A comparison of maximum gap near the Fermi level, change in volume per atom and distance to the site's neighbours in point defects in crystals that contain gallium

The table below lists the maximum gap near the Fermi level, change in volume per atom and distance to the site's neighbours of 9 point defects in crystals that contain gallium. All values were calculated with PBEsol in Quantum ESPRESSO.

```
crystal	crystal structure	defect	max. gap near the Fermi level (eV)	change in volume (%)	mean distance to neighbours (Å)
GaP	zinc blende	6.25% Si	1.403	-0.9	2.277
Ga3InP4	P-43m	Zn-doped, cell of 32 atoms	1.186	-0.4	2.352
YGa2InN4	I-4	Ca-doped, cell of 32 atoms	1.097	0.1	2.305
Sc2GaN3	P-3m1	In-doped, cell of 24 atoms	1.090	1.1	2.271
AlGa2As2P	Pm	Mg-doped, cell of 24 atoms	0.767	1.2	2.521
ScZnGaO4	R3m	F-doped, cell of 28 atoms	2.115	2.3	2.267
AlGaInN3	P3m1	25% Cd	0.772	3.1	2.201
Al5GaN6	P31m	20% Cd	2.278	7.5	2.221
Ga2PbO4	Ama2	12.5% Br	3.096	16.0	2.574
```

Among these crystals, the distance to the site's neighbours is largest for Ga2PbO4 with 12.5% Br (2.574 Å) and smallest for AlGaInN3 with 25% Cd (2.201 Å). The change in volume per atom and the distance to the site's neighbours do not seem to be related in any clear way for these crystals. The 4 crystals that contain nitrogen have a mean distance to the site's neighbours of 2.250 Å, while the others have a mean distance to the site's neighbours of 2.398 Å.